## Calculated minimum direct gap, density and mean nearest-neighbour distance, crystals that contain lanthanum

For 6 crystals that contain lanthanum, the minimum direct gap, density and mean nearest-neighbour distance were calculated with vdW-DF-C09 using SIESTA. The results are tabulated below.

| crystal | structure | minimum direct gap (eV) | density (g/cm³) | mean nearest-neighbour distance (Å) |
|---|---|---|---|---|
| LaScO3 | P-6m2 | 1.70 | 4.17 | 2.2152 |
| NaLaTi2O6 | P4/mmm | 2.19 | 5.04 | 2.0816 |
| KLaTi2O6 | Amm2 | 2.08 | 5.18 | 2.0940 |
| Ba2LaNbO6 | C2/m | 3.16 | 6.26 | 2.1780 |
| Ba2LaSbO6 | R-3 | 3.54 | 6.49 | 2.2079 |
| La2O3 | P-3m1 | 3.90 | 6.75 | 2.4257 |

A larger minimum direct gap tended to go with a higher density in this table. NaLaTi2O6 and KLaTi2O6 were one exception. Although NaLaTi2O6 had the larger minimum direct gap (2.19 eV, against 2.08 eV for KLaTi2O6), its density of 5.04 g/cm³ was lower than the 5.18 g/cm³ of KLaTi2O6. La2O3 came out with the largest minimum direct gap (3.90 eV), while LaScO3 had the smallest minimum direct gap (1.70 eV).